For 9 crystals of space group P3m1, we calculate the maximum zone-centre phonon frequency without LO shift, shear modulus, minimum optical phonon frequency and effective electron mass with LDA, running the calculations in CP2K, and collect the results in the table below.

```
crystal	max. phonon at Γ, no LO shift (cm⁻¹)	shear modulus (GPa)	min. optical phonon at Γ (cm⁻¹)	electron mass (mₑ)
GaAlN2	716.4	118.2	184.6	0.26
Si3PbC4	915.5	150.2	101.0	0.34
AlGaInN3	771.8	86.3	90.0	0.15
Al4As3P	437.0	42.9	60.0	0.34
Al2InAsP2	424.6	40.3	56.0	0.34
Mg2ZnCdO4	629.8	34.7	54.1	0.21
InAlSb2	312.2	26.4	37.4	0.06
Zn3HgSe2S2	343.0	27.1	29.9	0.08
Zn5HgS6	354.3	31.7	27.3	0.14
```

Crystals with a higher shear modulus mostly have a larger effective electron mass as well. The trend does not hold for GaAlN2 and Al4As3P. The shear modulus of GaAlN2 (118.2 GPa) exceeds that of Al4As3P (42.9 GPa), while the effective electron mass of GaAlN2 (0.26 mₑ) is smaller than the 0.34 mₑ of Al4As3P. Calculations like these say nothing about whether each crystal can be made, and some of the crystals are purely theoretical.